Calculations with PET-MAD-S 1.6 in UPET gave the density and mean nearest-neighbour distance shown below for 12 crystals that contain oxygen.

```
crystal	structure	density (g/cm³)	mean nearest-neighbour distance (Å)
Hf3PbO8	Immm	9.35	2.091
Cu2PbO2	C2/c	8.14	1.936
HfSnO4	Cmmm	8.11	2.068
SrZrTiPbO6	Pmm2	6.52	2.056
W3SeO12	Pmm2	6.31	1.759
NaNbO2	P6_3/mmc	5.61	2.196
SiGeO4	P2_1/c	5.34	1.780
WGeO5	I4mm	5.00	1.803
MgTiCu2O4	C2/m	4.82	1.870
Mg6ZnO7	R-3m	4.10	2.103
Rb6Br4O	R-3c	3.43	3.010
MgSiO3	C2/m	3.35	1.696
```

Hf3PbO8 has the highest density in the table, 9.35 g/cm³, and MgSiO3 the lowest, 3.35 g/cm³. The data give no clear link between the density and the mean nearest-neighbour distance. The 3 crystals that contain lead have a mean density of 8.00 g/cm³. The others average 5.12 g/cm³.